# The distance to the site's neighbours and change in volume per atom of point defects in crystals that contain phosphorus

I ran PBEsol calculations in the unnamed plane-wave code for 8 point defects in crystals that contain phosphorus, and the table gives the distance to the site's neighbours and change in volume per atom that came out of them.

| crystal | crystal structure | defect | mean distance to neighbours (Å) | change in volume (%) |
|---|---|---|---|---|
| B6PN5 | P31m | 16.7% C | 1.6184 | -1.94 |
| InP | wurtzite | Ir-doped, cell of 36 atoms | 2.2709 | -1.64 |
| Ga3B4P7 | I-4m2 | 6.67% Ge | 2.3037 | -0.12 |
| Al2In2PN3 | Cm | S-doped, cell of 32 atoms | 2.3479 | 4.10 |
| MoP2 | Cmc2_1 | Br-doped, cell of 36 atoms | 2.3993 | 1.34 |
| AlGa2In2P5 | Cm | As-doped, cell of 30 atoms | 2.4571 | 0.78 |
| AlGaInP3 | P3m1 | Mg-doped, +1% biaxial strain in the (0001) plane, cell of 24 atoms | 2.4904 | 0.24 |
| Ga4SbAsP2 | R3m | Te-doped, cell of 32 atoms | 2.6825 | 2.61 |

A larger change in volume per atom usually goes with a larger distance to the site's neighbours here. The tendency does not hold for S-doped Al2In2PN3 and Mg-doped AlGaInP3. The change in volume per atom of S-doped Al2In2PN3 is 4.10 % and that of Mg-doped AlGaInP3 is 0.24 %, but the distance to the site's neighbours of S-doped Al2In2PN3, 2.3479 Å, is smaller than the 2.4904 Å of Mg-doped AlGaInP3. I find the largest change in volume per atom for S-doped Al2In2PN3, 4.10 %, and the smallest for B6PN5 with 16.7% C, -1.94 %.